Results for crystals that contain tin: effective electron mass and band gap

The effective electron mass and band gap of 7 crystals that contain tin were computed in CP2K at the LDA level and are listed here. Structures come from a prior relaxation with PBEsol. The mean atomic mass column is derived from each formula rather than computed.

| crystal | mean atomic mass (u) | electron mass (mₑ) | band gap (eV) |
|---|---|---|---|
| Ge2SnN4 (Imma) | 46 | 0.16 | 0.856 |
| SnF2 (P4_12_12) | 52 | 0.65 | 3.133 |
| Ge2SnTe2Se (P3m1) | 100 | 0.20 | 0.358 |
| Al4SiSnO10 (Amm2) | 26 | 0.55 | 3.570 |
| CaTi2SnO6 (Fm-3m) | 35 | 0.54 | 1.401 |
| SnSiO4 (C222_1) | 35 | 0.54 | 2.900 |
| MgSnO3 (R-3) | 38 | 0.27 | 2.592 |

Al4SiSnO10 has the largest band gap, 3.570 eV, while Ge2SnTe2Se has the smallest, 0.358 eV. In most pairs, the crystal with the larger band gap also has the larger effective electron mass. The tendency fails for Ge2SnN4 and Ge2SnTe2Se. Although Ge2SnN4 has the larger band gap, 0.856 eV against 0.358 eV, its effective electron mass of 0.16 mₑ is smaller than the 0.20 mₑ of Ge2SnTe2Se.